Computed electron–phonon coupling constant, mean nearest-neighbour distance, electron mean free path at 300 K and basal-plane phonon-limited resistivity at 300 K of crystals that contain molybdenum

Here we turn to 10 crystals that contain molybdenum. Their electron–phonon coupling constant, mean nearest-neighbour distance, electron mean free path at 300 K and basal-plane phonon-limited resistivity at 300 K, as listed in the table, come from calculations with r2SCAN performed in the unnamed code.

```
crystal  structure  electron–phonon coupling λ  mean nearest-neighbour distance (Å)  electron mean free path at 300 K (nm)  basal-plane phonon-limited resistivity at 300 K (μΩ cm)
TaWMo         I4mm                         0.2                                2.747                                   26.1                                                        4
TaMo2       P4/mmm                         0.2                                2.754                                   19.6                                                        5
Ti2RuMo     P4/mmm                         0.5                                2.681                                    6.9                                                       11
TaRh6Mo      P-6m2                         0.3                                2.695                                    9.3                                                       15
Mo2P3        P-6m2                         0.2                                2.323                                   12.5                                                       17
Mo2SiP       P-6m2                         0.3                                2.459                                    7.7                                                       19
TiMoN         P3m1                         0.5                                2.080                                    5.9                                                       21
MoGe       WC type                         0.2                                2.566                                   14.0                                                       22
AlWMoC        P3m1                         0.7                                2.318                                    4.1                                                       30
Mo3N        P6_322                         1.0                                2.078                                    1.8                                                       68
```

Broadly speaking, basal-plane phonon-limited resistivity at 300 K and mean nearest-neighbour distance move in opposite directions: the crystals whose basal-plane phonon-limited resistivity at 300 K is higher mostly show a smaller mean nearest-neighbour distance. Counter to this trend, the basal-plane phonon-limited resistivity at 300 K of MoGe (22 μΩ cm) is higher than that of Mo2P3 (17 μΩ cm), and yet the mean nearest-neighbour distance of MoGe (2.566 Å) is larger than that of Mo2P3 (2.323 Å). At the upper end of the mean nearest-neighbour distance values stands TaMo2 with 2.754 Å. The lower end is held by Mo3N, with 2.078 Å.